### Computed maximum zone-centre phonon frequency without LO shift, band gap and mean nearest-neighbour distance across crystals that contain phosphorus

The table below lists the maximum zone-centre phonon frequency without LO shift, band gap and mean nearest-neighbour distance of 8 crystals that contain phosphorus. All values were calculated with RPBE in VASP.

```
crystal    structure  max. phonon at Γ, no LO shift (cm⁻¹)  band gap (eV)  mean nearest-neighbour distance (Å)
RuP2            Pnnm                                 485.2           0.49                                 2.29
AlP      zinc blende                                 420.3           1.75                                 2.40
Al3As2P        I-4m2                                 410.8           1.61                                 2.46
Al2SbP           R3m                                 397.8           0.35                                 2.48
AlInAsP         P3m1                                 352.5           0.62                                 2.52
InP      zinc blende                                 274.3           0.41                                 2.61
TaP        rock salt                                 250.5           0.00                                 2.54
LaP        rock salt                                 149.7           0.00                                 3.05
```

There is a general tendency for a higher maximum zone-centre phonon frequency without LO shift to go with a larger band gap. Do not expect it to hold for every pair. The trend does not hold for RuP2 compared with Al3As2P. Although RuP2 has the higher maximum zone-centre phonon frequency without LO shift, 485.2 cm⁻¹ against 410.8 cm⁻¹, its band gap of 0.49 eV is smaller than the 1.61 eV of Al3As2P. Among these crystals, 4 contain aluminium. Their mean band gap is 1.08 eV, while the rest have a mean band gap of 0.22 eV.

As a rule, measured band gaps are larger than those obtained with RPBE.